# Maximum atomic spin moment and maximum gap near the Fermi level calculated for point defects in crystals that contain titanium

This memo collects calculated maximum atomic spin moment and maximum gap near the Fermi level for 10 point defects in crystals that contain titanium. The calculations were run with PBE in VASP 6.6.1. Structural relaxation was done in advance with PBEsol, and these calculations start from the relaxed structures.

| crystal | crystal structure | defect | max. spin moment of an atom (μB) | max. gap near the Fermi level (eV) |
|---|---|---|---|---|
| Ba2ZrTiO6 | Fm-3m | V-doped, cell of 40 atoms | 0.807 | 1.87 |
| Zr3TiO8 | I-42m | Zr vacancy (8-fold site), cell of 23 atoms | 0.471 | 2.79 |
| HfTi3O8 | Cmmm | Ti vacancy (site 1 of 2), cell of 23 atoms | 0.438 | 2.14 |
| SrTiO3 | P4/mmm | 5.56% N, +1% biaxial strain in the (001) plane | 0.433 | 1.04 |
| Li5TiP3 | C2/c | Ti vacancy, cell of 35 atoms | 0.344 | 0.92 |
| Sc2Ti2O7 | C2/m | 16.7% Pb | 0.241 | 1.98 |
| ZrTiO4 | I-4m2 | Bi-doped, −1% biaxial strain in the (001) plane, cell of 30 atoms | 0.182 | 1.34 |
| TiSiC2 | P3m1 | N-doped, cell of 48 atoms | 0.134 | 0.87 |
| BaTiO3 | R3m | Ba vacancy, cell of 34 atoms | 0.107 | 2.32 |
| Ba3Ti2SnO9 | Cmm2 | Ba vacancy (site 2 of 2), cell of 29 atoms | 0.001 | 2.72 |

At the upper end of the maximum atomic spin moment values is V-doped Ba2ZrTiO6, with 0.807 μB. At the lower end is the Ba vacancy in Ba3Ti2SnO9, with 0.001 μB. The maximum atomic spin moment does not follow the maximum gap near the Fermi level in any clear way across this set. The 3 crystals that contain zirconium have a mean maximum atomic spin moment of 0.487 μB. For the others, the mean is 0.243 μB.